For 9 films that contain magnesium, the mean nearest-neighbour distance, surface energy and work function were calculated with PBEsol. The calculations were run in VASP, and the results are collected in the table.

```
crystal        crystal structure    film  mean nearest-neighbour distance (Å)  surface energy (J/m²)  work function (eV)
MgFeCuMo(110)               P4mm   5.6 Å                                2.520                  1.894                 4.1
MgGaNi2(110)             Heusler   4.1 Å                                2.461                  1.217                 3.9
Lu2MgGa(110)             Heusler  10.0 Å                                3.012                  1.096                 3.9
MgCuO2(100)               Pmn2_1   8.3 Å                                1.894                  1.072                 5.2
Mg2Sc(10-10)            P6_3/mmc   5.5 Å                                3.092                  0.917                 3.5
MgCd3S4(010)              P2_1/m   5.7 Å                                2.601                  0.889                 4.8
LiMgSn(110)         half-Heusler   9.0 Å                                2.760                  0.478                 3.8
MgPb(100)                   C2/m  16.4 Å                                3.131                  0.433                 3.8
MgNiTe4(001)              P2_1/c  10.0 Å                                2.595                  0.301                 4.6
```

In general, the mean nearest-neighbour distance is smaller where the work function is larger. An exception is found for MgCd3S4(010) and MgGaNi2(110): the work function of MgCd3S4(010) is larger (4.8 eV against 3.9 eV), yet its mean nearest-neighbour distance is larger (2.601 Å against 2.461 Å). Among the listed crystals, the work function is largest for MgCuO2(100), at 5.2 eV, and smallest for Mg2Sc(10-10), at 3.5 eV.